# Computed transverse speed of sound, estimated Vickers hardness, electronic permittivity and bulk modulus of selected crystals of space group Cmc2_1

Listed below are the calculated transverse speed of sound, estimated Vickers hardness, electronic permittivity and bulk modulus of 7 crystals of space group Cmc2_1. The calculations were done with PBEsol in VASP.

```
crystal  transverse speed of sound (km/s)  estimated Vickers hardness (GPa)  electronic relative permittivity  bulk modulus (GPa)
AlB2N3                               7.90                                33                              4.76               307.5
B3P2N                                7.65                                28                              8.67               204.1
Si2SnC3                              5.43                                22                              8.21               191.3
SiSn2C3                              4.34                                17                              8.89               161.9
Al3PN2                               5.15                                12                              6.87               151.5
Al3P2N                               4.61                                 9                              8.15               114.4
Al3As2P                              3.49                                 6                              9.17                77.0
```

- At the two ends of the range in electronic permittivity are Al3As2P, with 9.17, and AlB2N3, with 4.76.
- In most cases, a higher electronic permittivity goes together with a lower transverse speed of sound.
- A comparison of B3P2N with Al3PN2 runs against this tendency: B3P2N has a higher electronic permittivity (8.67 against 6.87), and yet its transverse speed of sound, 7.65 km/s, is higher than the 5.15 km/s of Al3PN2.